Below are the density of states near the Fermi level and mean nearest-neighbour distance of 9 crystals that contain aluminium. These were computed, not measured. We used PBEsol as run in VASP 6.6.1.

```
crystal              DOS within 0.2 eV of the Fermi level (states/eV per atom)  mean nearest-neighbour distance (Å)
La6MgAl (P4/mmm)                                                          1.28                               3.4564
BaAl2PbO6 (P4/mmm)                                                        0.55                               2.0489
AlAuSe2 (R3m)                                                             0.16                               2.4376
NbAl2Ni4Mo (P4/mmm)                                                       0.60                               2.5386
Al3GaNi4 (P4/mmm)                                                         0.42                               2.4804
AlOs2Mo (Heusler)                                                         0.61                               2.6408
AlP (P6_3/mmc)                                                            0.17                               2.3470
AlInAu2O4 (R-3m)                                                          0.11                               2.0423
Al5Ni2 (I4/mmm)                                                           0.33                               2.5692
```

We saw a tendency in the table. Where the mean nearest-neighbour distance was larger, the density of states near the Fermi level was mostly higher too. Compare AlAuSe2 with BaAl2PbO6. The mean nearest-neighbour distance of AlAuSe2 was 2.4376 Å, that of BaAl2PbO6 was 2.0489 Å. The density of states near the Fermi level came to 0.16 states/eV per atom and 0.55 states/eV per atom. So the density of states near the Fermi level of AlAuSe2 was lower, against the tendency. La6MgAl had the largest mean nearest-neighbour distance in the table, 3.4564 Å. AlInAu2O4 had the smallest, 2.0423 Å.